The product of resistivity and mean free path and c-axis Drude plasma energy of crystals of two elements as calculated

Using FLEUR with PBEsol, the product of resistivity and mean free path and c-axis Drude plasma energy were calculated for 16 crystals of two elements, and the table below presents them side by side. The structures used here were not relaxed with the same method but had been relaxed beforehand with PBE.

| crystal | resistivity × mean free path (×10⁻¹⁶ Ω m²) | c-axis Drude plasma energy (eV) |
|---|---|---|
| PdRh (P4/mmm) | 4.18 | 7.4 |
| PdIr (P4/mmm) | 5.01 | 7.3 |
| IrRu (WC type) | 5.08 | 7.8 |
| NbRh (P4/mmm) | 5.81 | 7.6 |
| RuRe (WC type) | 5.82 | 7.8 |
| NbIr (P4/mmm) | 5.92 | 7.6 |
| AuPt (P4/mmm) | 7.63 | 6.3 |
| LiIr (WC type) | 8.01 | 0.5 |
| AgAu (P4/mmm) | 9.48 | 8.0 |
| LiPt (WC type) | 9.90 | 3.3 |
| AlAg (WC type) | 12.07 | 6.9 |
| AlCu (WC type) | 12.60 | 6.3 |
| HfH2 (I4/mmm) | 18.98 | 4.0 |
| ZrH2 (I4/mmm) | 19.56 | 3.7 |
| NbP (WC type) | 42.86 | 2.6 |
| NbN (WC type) | 61.22 | 1.4 |

- The two ends of the table in product of resistivity and mean free path are NbN, with 61.22 ×10⁻¹⁶ Ω m², and PdRh, with 4.18 ×10⁻¹⁶ Ω m², the former having the largest product of resistivity and mean free path and the latter the smallest product of resistivity and mean free path.
- Crystals with a larger product of resistivity and mean free path tend to have a lower c-axis Drude plasma energy, although this is a tendency rather than a strict rule.
- Compare AgAu with PdIr: AgAu has the larger product of resistivity and mean free path, 9.48 ×10⁻¹⁶ Ω m² against 5.01 ×10⁻¹⁶ Ω m², while its c-axis Drude plasma energy of 8.0 eV is higher than the 7.3 eV of PdIr.
- The same reversal appears when HfH2 is compared with LiIr. The product of resistivity and mean free path of HfH2, 18.98 ×10⁻¹⁶ Ω m², is larger than that of LiIr, 8.01 ×10⁻¹⁶ Ω m², whereas the c-axis Drude plasma energy of HfH2 is higher, at 4.0 eV against 0.5 eV.
- The 4 crystals that contain niobium have a mean product of resistivity and mean free path of 28.95 ×10⁻¹⁶ Ω m², compared with 9.86 ×10⁻¹⁶ Ω m² for the remaining ones.